## Table of density of states near the Fermi level and mean nearest-neighbour distance for films with (11-20) faces

This table contains density of states near the Fermi level and mean nearest-neighbour distance of 10 films with (11-20) faces, computed at the PBE level with VASP 6.6.1.

```
crystal        crystal structure                    film  DOS within 0.2 eV of the Fermi level (states/eV per atom)  mean nearest-neighbour distance (Å)
GeSnC2(11-20)                R3m                   5.1 Å                                                        0.3                                1.746
VWCN(11-20)                  R3m                   7.6 Å                                                        0.6                                1.951
ZrTiC2(11-20)               R-3m                   9.6 Å                                                        0.3                                2.126
In2CO(11-20)                P3m1                   5.5 Å                                                        0.4                                2.160
Ca2N(11-20)                 R-3m                   9.0 Å                                                        0.3                                2.288
TiS(11-20)               WC type                   8.2 Å                                                        0.9                                2.429
NiAg(11-20)              WC type                   5.5 Å                                                        1.2                                2.485
Ir(11-20)                    hcp                   4.1 Å                                                        1.7                                2.515
Li2Zn(11-20)                 R3m                   7.1 Å                                                        0.4                                2.667
Ti2Ta(11-20)                   –  9 Å, Ta at the surface                                                        1.6                                2.765
```

Among the listed crystals, 4 contain carbon. Their mean density of states near the Fermi level is 0.4 states/eV per atom, compared with 1.0 states/eV per atom for the rest. In general, the density of states near the Fermi level is higher where the mean nearest-neighbour distance is larger. One exception is given by Ca2N(11-20) and VWCN(11-20), with values of mean nearest-neighbour distance of 2.288 Å and 1.951 Å and values of density of states near the Fermi level of 0.3 states/eV per atom and 0.6 states/eV per atom. Here the crystal with the larger mean nearest-neighbour distance, Ca2N(11-20), has the lower density of states near the Fermi level.